The table lists work function and density of states near the Fermi level for 18 films that contain palladium, all computed with PBE in SIESTA 5.4.2.

| crystal | crystal structure | film | work function (eV) | DOS within 0.2 eV of the Fermi level (states/eV per atom) |
|---|---|---|---|---|
| NiPdSi2(010) | P2_1/m | 5.1 Å | 4.423 | 0.35 |
| Pd3Pt2(001) | – | 10 Å, Pt at the surface | 5.461 | 2.15 |
| CuAu2Pd3(11-20) | – | 8 Å, Cu at the surface | 4.584 | 0.88 |
| LaPd2Ge2(100) | I4/mmm | 8.8 Å | 3.753 | 0.67 |
| AgAu2Pd(11-20) | P-6m2 | 8.7 Å | 4.515 | 0.49 |
| Ni2PdGe3(010) | – | 10 Å, Pd at the surface | 4.473 | 0.35 |
| FeCoPd2(110) | Pmmm | 8.7 Å | 4.707 | 0.97 |
| NiPdGe(11-20) | P3m1 | 8.1 Å | 4.661 | 0.75 |
| PdIr(10-11) | R-3m | 4.8 Å | 5.013 | 1.48 |
| PdBi2(001) | C2/m | 11.2 Å | 4.006 | 0.49 |
| Zn2NiPd(110) | Pmmm | 6.5 Å | 4.526 | 0.38 |
| PdF2(001) | rutile | 6.9 Å | 5.530 | 0.93 |
| Cu2AuPdSn2(100) | I4mm | 4.0 Å | 4.165 | 0.45 |
| Ba2PdO3(100) | – | 10 Å, Ba at the surface | 1.973 | 0.28 |
| NiPdSiGe(010) | Pmc2_1 | 18.2 Å | 4.141 | 0.38 |
| CoPdSi2(001) | P2_1 | 4.7 Å | 4.649 | 0.55 |
| ZnAu2Pd3(11-20) | – | 8 Å, Zn at the surface | 4.235 | 0.45 |
| Ti2PdPtSi4(010) | – | 13 Å, Pd at the surface | 4.362 | 0.50 |

A higher density of states near the Fermi level usually goes with a larger work function. Compare LaPd2Ge2(100) and Zn2NiPd(110): the density of states near the Fermi level of LaPd2Ge2(100) is higher (0.67 states/eV per atom against 0.38 states/eV per atom), while its work function is smaller (3.753 eV against 4.526 eV). The largest work function belongs to PdF2(001) (5.530 eV) and the smallest to Ba2PdO3(100) (1.973 eV).